# Volume per atom, density, maximum zone-centre phonon frequency without LO shift and shear modulus across crystals that contain aluminium

Here 13 crystals that contain aluminium appear with their volume per atom, density, maximum zone-centre phonon frequency without LO shift and shear modulus, each computed with PET-OMat-S using UPET.

| crystal | structure | volume per atom (Å³) | density (g/cm³) | max. phonon at Γ, no LO shift (cm⁻¹) | shear modulus (GPa) |
|---|---|---|---|---|---|
| AlGaIn2Sb4 | P3m1 | 33.312 | 5.1 | 292.88 | 20.74 |
| Al2In3Bi2As3 | R3m | 31.045 | 5.6 | 328.63 | 20.82 |
| Al2InSb2As | Imm2 | 29.796 | 4.5 | 330.18 | 26.87 |
| AlIrMo2 | P4/mmm | 15.130 | 11.3 | 339.51 | 100.72 |
| Al2In3SbAs4 | R3m | 28.337 | 4.8 | 341.03 | 26.12 |
| Al2In4Sb3As3 | P3m1 | 30.899 | 4.9 | 342.51 | 23.87 |
| Al2SbAs | C222 | 26.678 | 3.9 | 353.76 | 33.76 |
| TaCrAl10 | P312 | 15.583 | 4.5 | 381.59 | 73.36 |
| Ta3AlCo8 | C2/m | 12.317 | 11.7 | 417.95 | 104.70 |
| Al7Sb2As2P3 | R3m | 24.063 | 3.3 | 432.22 | 36.02 |
| Y2Sc3AlN6 | C2/m | 12.156 | 4.8 | 615.65 | 118.80 |
| AlN | zinc blende | 10.662 | 3.2 | 634.51 | 125.27 |
| Sc2AlInN4 | R-3m | 11.133 | 5.4 | 652.02 | 108.69 |

In most pairs of crystals, the one with the larger volume per atom has the lower maximum zone-centre phonon frequency without LO shift. Al2SbAs breaks the pattern relative to AlIrMo2. Its volume per atom is larger (26.678 Å³ against 15.130 Å³), and still its maximum zone-centre phonon frequency without LO shift is higher (353.76 cm⁻¹ against 339.51 cm⁻¹). Whether every one of these crystals can be made remains open, since calculations of this kind do not show it. Some exist only on paper.